### Films that contain tellurium and their ionisation energy, minimum direct gap and electron affinity

PBE calculations performed in VASP provide the ionisation energy, minimum direct gap and electron affinity of the 16 films that contain tellurium collected here.

| crystal | crystal structure | film | ionisation energy (eV) | minimum direct gap (eV) | electron affinity (eV) |
|---|---|---|---|---|---|
| Hg3TeS2(110) | – | 7 Å, S at the surface | 5.6 | 0.3 | 5.248 |
| ZnBe3TeSe2S(010) | Cm | 3.8 Å | 5.5 | 2.0 | 3.755 |
| MgCd3Te2Se2(11-20) | P3m1 | 11.3 Å | 5.4 | 1.4 | 4.045 |
| InAuTe2(11-20) | P3m1 | 4.6 Å | 5.4 | 1.9 | 3.771 |
| In2Te2S(010) | Cm | 6.4 Å | 5.3 | 1.3 | 4.078 |
| CdHg4TeSe4(010) | Imm2 | 4.5 Å | 5.3 | 1.0 | 4.261 |
| MgCd4TeS4(100) | I-4m2 | 4.3 Å | 5.3 | 1.6 | 3.684 |
| Hg2TeSe(11-20) | R3m | 4.6 Å | 5.2 | 1.2 | 4.065 |
| Zn4CdTe5(100) | I-4m2 | 6.6 Å | 5.2 | 1.6 | 3.606 |
| ZnCdHgTe3(010) | – | 9 Å, Te at the surface | 5.1 | 1.1 | 4.061 |
| HgTe(10-10) | P3_221 | 11.0 Å | 5.1 | 0.9 | 4.229 |
| RuTe2(001) | Pa-3 | 6.5 Å | 4.8 | 0.3 | 4.412 |
| Pb5TeS4(11-20) | R-3m | 8.6 Å | 4.7 | 1.3 | 3.366 |
| Bi2TeO2(101) | I4/mmm | 3.8 Å | 4.6 | 1.3 | 3.690 |
| Na2Ag2TeO(100) | Cmm2 | 16.3 Å | 4.2 | 1.6 | 2.646 |
| BaTe(110) | rock salt | 17.5 Å | 3.9 | 1.3 | 2.628 |

Minimum direct gap and electron affinity are negatively correlated in this set: crystals whose minimum direct gap is larger mostly have a smaller electron affinity. InAuTe2(11-20) and BaTe(110) run counter to this tendency. With 1.9 eV, InAuTe2(11-20) has a larger minimum direct gap than BaTe(110) with 1.3 eV, but a larger electron affinity: 3.771 eV compared with 2.628 eV. A further deviation concerns ZnBe3TeSe2S(010). Its minimum direct gap is larger than that of Pb5TeS4(11-20) (2.0 eV against 1.3 eV), but its electron affinity is nevertheless larger, at 3.755 eV compared with 3.366 eV for Pb5TeS4(11-20). For the crystals that contain mercury, 5 in number, the minimum direct gap averages 0.9 eV. The others average 1.4 eV.